Computed minimum optical phonon frequency, volume per atom and band gap for crystals that contain oxygen

Here are the minimum optical phonon frequency, volume per atom and band gap of 8 crystals that contain oxygen, as obtained from PBEsol calculations with VASP 6.6.1. Unlike the other columns, the mean atomic mass comes from the formula, not from the calculations.

| crystal | structure | min. optical phonon at Γ (cm⁻¹) | mean atomic mass (u) | volume per atom (Å³) | band gap (eV) |
|---|---|---|---|---|---|
| Al2CO | I-42d | 265 | 20 | 11.224 | 1.8 |
| TiZnO3 | C2/m | 95 | 32 | 11.542 | 3.0 |
| Ca2AlSbO6 | Fm-3m | -215 | 32 | 11.229 | 2.7 |
| YAlO3 | cubic perovskite | -80 | 33 | 9.939 | 2.8 |
| Rb2NbVO6 | Fm-3m | -403 | 41 | 12.167 | 0.6 |
| La2MgSiO6 | R-3 | 38 | 43 | 10.940 | 4.0 |
| ZrSnO4 | I4_1/amd | 44 | 46 | 13.122 | 2.5 |
| Lu2O3 | P6/mmm | 102 | 80 | 16.600 | 1.9 |

Rb2NbVO6 sits at the low end with a minimum optical phonon frequency of -403 cm⁻¹, and Al2CO at the high end with 265 cm⁻¹. Sorting by volume per atom does not put the minimum optical phonon frequency in any recognizable order.

PBEsol band gaps are usually smaller than measured values. The table lists imaginary phonon frequencies as negative numbers. If one appears, the structure in this form is not stable.